Using GPAW 26.7.0 and PBE, we obtained the work function and density of states near the Fermi level of 11 films with (110) faces, listed in the table that follows. The geometries used throughout were relaxed beforehand with PBEsol, a different method from the one used for the properties.

```
crystal,crystal structure,film,work function (eV),DOS within 0.2 eV of the Fermi level (states/eV per atom)
TiN(110),rock salt,7.4 Å,3.083,0.5
ScNbGa2(110),P4/mmm,10.2 Å,3.710,0.7
Sc2ZnPb(110),P4/mmm,9.8 Å,3.912,1.1
LiAl2Rh(110),Heusler,12.7 Å,4.247,0.4
NiMo(110),P4/mmm,11.1 Å,4.279,1.0
AlCu(110),P4/mmm,11.8 Å,4.452,0.3
Mn2AlAu(110),Pmmm,6.7 Å,4.535,0.9
AlPd(110),CsCl type,8.6 Å,4.704,0.4
TaRe2(110),I4/mmm,11.1 Å,4.705,0.9
Al2CoRu(110),P4/mmm,4.1 Å,4.707,1.5
Al5Ni7Pt2(110),–,"14 Å, Pt at the surface",5.157,0.6
```

Comparing the density of states near the Fermi level with the work function, no clear trend emerges across these crystals. The 6 crystals that contain aluminium have a mean work function of 4.634 eV, compared with 3.938 eV for the rest. Of all the entries, Al5Ni7Pt2(110) reaches the largest work function (5.157 eV), while TiN(110) has the smallest work function (3.083 eV).